We calculated the mean nearest-neighbour distance, band gap and density of 9 crystals with the zinc-blende structure. The method was rev-vdW-DF2, and the program was VASP 6.6.1. The mean atomic mass is not a calculated result. It follows directly from the chemical formula.

```
crystal  mean nearest-neighbour distance (Å)  band gap (eV)  mean atomic mass (u)  density (g/cm³)
AlP                                     2.38           1.59                 28.98             2.33
HS                                      1.90           0.00                 16.53             2.59
AlSb                                    2.69           1.22                 74.37             4.14
GeTe                                    2.91           0.00                100.11             4.38
CuS                                     2.25           0.00                 47.80             4.56
MnTe                                    2.73           0.00                 91.27             4.86
PbS                                     2.86           0.67                119.63             5.53
SnO                                     2.36           0.00                 67.35             5.55
SnC                                     2.19           0.64                 65.36             6.67
```

The mean nearest-neighbour distance of GeTe is the largest in this set, at 2.91 Å. At the other end, HS has a mean nearest-neighbour distance of 1.90 Å. Crystals with a larger mean nearest-neighbour distance tend to have a higher mean atomic mass. The trend is not strict. An example against the trend is AlP. Its mean nearest-neighbour distance of 2.38 Å exceeds the 2.19 Å of SnC. Its mean atomic mass of 28.98 u is nonetheless lower than that of SnC, which is 65.36 u.